Crystals of space group P3m1: calculated elastic constant C44, mean nearest-neighbour distance and Debye temperature

Here are the elastic constant C44, mean nearest-neighbour distance and Debye temperature I got for 12 crystals of space group P3m1. All values were calculated in UPET with PET-MAD-S 1.6.

```
crystal      C44 (GPa)  mean nearest-neighbour distance (Å)  elastic Debye temperature (K)
Nb2W2CN3           218                                 2.18                            608
Hf2VCN2            176                                 2.18                            544
WMoC               113                                 2.11                            446
Ga2InAsN2           48                                 2.10                            374
InBP2               43                                 2.13                            423
Ga2InAsP2           34                                 2.43                            333
Si3Sn               34                                 2.42                            390
Si5GeSn2            32                                 2.45                            345
Zn2CdTe2Se          17                                 2.59                            205
MgZn2BeTe4          17                                 2.59                            228
ZnCdHgSe3           16                                 2.56                            187
Mg2Zn2TeSe3         16                                 2.54                            243
```

The mean nearest-neighbour distance and the elastic constant C44 tended to move in opposite directions: where the mean nearest-neighbour distance was larger, the elastic constant C44 was mostly lower. Nb2W2CN3 and Ga2InAsN2 did not fit this. The mean nearest-neighbour distance of Nb2W2CN3 was larger (2.18 Å against 2.10 Å), but its elastic constant C44 was higher, 218 GPa against 48 GPa.